The 9 films with (111) faces below are listed with their density of states near the Fermi level, surface energy, work function and mean nearest-neighbour distance, computed by PBEsol in VASP.

| crystal | crystal structure | film | DOS within 0.2 eV of the Fermi level (states/eV per atom) | surface energy (J/m²) | work function (eV) | mean nearest-neighbour distance (Å) |
|---|---|---|---|---|---|---|
| Mg2Pb(111) | antifluorite | 15.9 Å | 0.08 | 0.45 | 3.319 | 2.9253 |
| Ag(111) | fcc | 18.7 Å | 0.28 | 0.98 | 4.533 | 2.8503 |
| HfAl3(111) | Cu3Au type | 7.0 Å | 0.47 | 1.29 | 4.522 | 2.8189 |
| Ru3Sb(111) | Cu3Au type | 6.8 Å | 1.59 | 1.43 | 4.549 | 2.6699 |
| LiZn(111) | Fd-3m | 14.0 Å | 0.40 | 1.53 | 4.071 | 2.5668 |
| Ni2Si(111) | antifluorite | 6.1 Å | 0.32 | 1.57 | 4.530 | 2.2320 |
| Ni3Sn(111) | Cu3Au type | 6.4 Å | 1.35 | 1.62 | 4.756 | 2.5247 |
| Be2B(111) | antifluorite | 7.9 Å | 0.17 | 1.93 | 4.167 | 1.9220 |
| Ir3Mo(111) | Cu3Au type | 4.4 Å | 1.02 | 2.62 | 5.269 | 2.5702 |

Of the crystals listed, Mg2Pb(111) has the largest mean nearest-neighbour distance (2.9253 Å) and Be2B(111) the smallest (1.9220 Å). Crystals with a higher surface energy tend to have a smaller mean nearest-neighbour distance. A deviation: Ir3Mo(111) has surface energy 2.62 J/m² and mean nearest-neighbour distance 2.5702 Å, while Ni2Si(111) has surface energy 1.57 J/m² and mean nearest-neighbour distance 2.2320 Å. Although the surface energy of Ir3Mo(111) is higher, its mean nearest-neighbour distance is larger.